# Computed gap between filled and empty levels and maximum atomic spin moment for point defects in crystals that contain magnesium

Here I report calculated gap between filled and empty levels and maximum atomic spin moment for 7 point defects in crystals that contain magnesium. All values come from optB88-vdW calculations carried out in VASP 6.6.1. The geometries come from an earlier relaxation with r2SCAN, not from the method used for the properties.

| crystal | crystal structure | defect | gap between filled and empty levels (eV) | max. spin moment of an atom (μB) |
|---|---|---|---|---|
| Ca2Mg4AsN3 | Cm | La-doped, cell of 30 atoms | 0.00 | 0.102 |
| KMgScN2 | P-4m2 | Mg vacancy, cell of 39 atoms | 0.00 | 0.195 |
| Mg2CdSe3 | Cc | 5.56% As | 0.04 | 0.280 |
| MgGeAs2 | I-42d | Ta-doped, cell of 32 atoms | 0.00 | 0.445 |
| MgO | rock salt | Pt-doped, cell of 54 atoms | 0.86 | 1.262 |
| MgSe | zinc blende | Ti-doped, cell of 54 atoms | 0.13 | 1.540 |
| MgMnTeO6 | P312 | Te interstitial, cell of 28 atoms | 0.13 | 2.388 |

A larger gap between filled and empty levels mostly goes along with a larger maximum atomic spin moment in this set. An exception: Pt-doped MgO has a larger gap between filled and empty levels than the Te interstitial in MgMnTeO6 (0.86 eV against 0.13 eV), yet its maximum atomic spin moment of 1.262 μB is smaller than the 2.388 μB of the Te interstitial in MgMnTeO6. Of all entries, the Te interstitial in MgMnTeO6 has the largest maximum atomic spin moment (2.388 μB) and La-doped Ca2Mg4AsN3 the smallest (0.102 μB).